Here we collect 12 crystals that contain lithium and their Young's modulus, mean nearest-neighbour distance, density of states near the Fermi level and maximum zone-centre phonon frequency without LO shift. Every value was calculated with PBE, using GPAW 26.7.0.

```
crystal     structure  Young's modulus (GPa)  mean nearest-neighbour distance (Å)  DOS within 0.2 eV of the Fermi level (states/eV per atom)  max. phonon at Γ, no LO shift (cm⁻¹)
Li3Pb           Fm-3m                   41.6                                 2.90                                                        0.3                                 330.0
Li2AlTl       Heusler                   44.8                                 2.87                                                        0.3                                 311.4
LiMgSn   half-Heusler                   34.5                                 2.78                                                        0.4                                 374.5
LiMgSb   half-Heusler                   44.8                                 2.76                                                        0.2                                 388.3
Li2AlIn       Heusler                   51.6                                 2.83                                                        0.3                                 337.5
Li3Cu      Cu3Au type                   31.0                                 2.79                                                        0.4                                 415.1
Li2ZnAl       Heusler                   54.7                                 2.70                                                        0.3                                 379.5
Li3Ga           Fm-3m                   41.1                                 2.76                                                        0.4                                 373.8
Li3Zn           Fm-3m                   23.7                                 2.78                                                        0.5                                 366.1
Li3Ag           Fm-3m                   21.4                                 2.80                                                        0.4                                 350.9
LiGa2Ni       Heusler                  118.3                                 2.57                                                        0.3                                 405.4
Li2LaCd       Heusler                   24.4                                 3.12                                                        1.2                                 281.2
```

There is a rough trend that the density of states near the Fermi level is lower where the Young's modulus is higher. The trend breaks for LiGa2Ni and LiMgSb. LiGa2Ni has a Young's modulus of 118.3 GPa and LiMgSb one of 44.8 GPa, yet the density of states near the Fermi level is 0.3 states/eV per atom for LiGa2Ni and 0.2 states/eV per atom for LiMgSb, so higher for LiGa2Ni. The same happens with Li2LaCd and Li3Ag. Of the two, Li2LaCd has the higher Young's modulus (24.4 GPa vs. 21.4 GPa), while its density of states near the Fermi level (1.2 states/eV per atom) is higher than that of Li3Ag (0.4 states/eV per atom). Of all crystals in the table, LiGa2Ni has the highest Young's modulus (118.3 GPa) and Li3Ag the lowest Young's modulus (21.4 GPa).